Computed values of minimum direct gap, ionisation energy, mean nearest-neighbour distance and electron affinity for films that contain carbon

For 10 films that contain carbon, the minimum direct gap, ionisation energy, mean nearest-neighbour distance and electron affinity were calculated with PBEsol, using GPAW, and are given below.

```
crystal             crystal structure    film  minimum direct gap (eV)  ionisation energy (eV)  mean nearest-neighbour distance (Å)  electron affinity (eV)
Ba2Li2CS(11-20)                 P-6m2   6.2 Å                     0.35                    2.46                                2.348                    2.19
AlInTeC(11-20)                    R3m   7.2 Å                     0.56                    4.65                                2.202                    4.22
CsRb3CuIrC4(11-20)               P3m1  10.9 Å                     0.67                    1.93                                2.085                    1.26
BaP2C(10-10)                     R-3m   9.0 Å                     1.01                    4.49                                1.960                    3.63
Si3GeC2(100)                       C2   5.0 Å                     0.37                    4.35                                1.949                    4.18
SiSnC2(11-20)                     R3m  10.0 Å                     0.65                    5.06                                1.918                    4.66
Ti2CO2(100)                     I-4m2   9.8 Å                     0.18                    4.36                                1.884                    4.19
VGaC2(11-20)                      R3m   9.8 Å                     0.72                    4.52                                1.883                    3.94
AlInCO(11-20)                    P3m1   3.4 Å                     1.03                    5.11                                1.878                    4.65
Si2CN4(100)                      Aea2  11.0 Å                     3.75                    6.62                                1.486                    2.89
```

Of the crystals in the table, Ba2Li2CS(11-20) had the largest mean nearest-neighbour distance, at 2.348 Å, and Si2CN4(100) the smallest, at 1.486 Å. In most cases, a larger mean nearest-neighbour distance went with a lower ionisation energy. One counterexample was AlInTeC(11-20), whose mean nearest-neighbour distance of 2.202 Å was larger than that of Si3GeC2(100), at 1.949 Å. Its ionisation energy, 4.65 eV, was nevertheless higher than the 4.35 eV found for Si3GeC2(100).